**Computed densities of states near the Fermi level of crystals that contain aluminium**

For 11 crystals that contain aluminium, the densities of states near the Fermi level given here were obtained from calculations with LDA, performed in FLEUR. Prior to these calculations, the structures were relaxed with r2SCAN. Of the quantities listed, the mean atomic mass alone is taken from the formula and not from the calculations.

| crystal | structure | DOS within 0.2 eV of the Fermi level (states/eV per atom) | mean atomic mass (u) |
|---|---|---|---|
| Al4NiCuRhRu | Pmm2 | 0.462 | 54.27 |
| Al4CoCu | P4/mmm | 0.509 | 38.40 |
| Al4CuW | I4/mmm | 0.149 | 59.22 |
| Ti4AlSiN2 | P-6m2 | 0.462 | 34.32 |
| BaAl4 | I4/mmm | 0.288 | 49.05 |
| Al5Ni3CuRh | P4mm | 0.351 | 47.74 |
| NbAl3Mo4 | P4/mmm | 0.614 | 69.71 |
| Ti2TaAl6 | C222 | 1.106 | 48.73 |
| AlCu3 | P6_3/mmc | 0.304 | 54.41 |
| Nb3Al5 | Pmmm | 0.550 | 51.70 |
| NbAl3C4 | Cmmm | 0.519 | 27.74 |

The values given here reveal no systematic dependence of the mean atomic mass on the density of states near the Fermi level.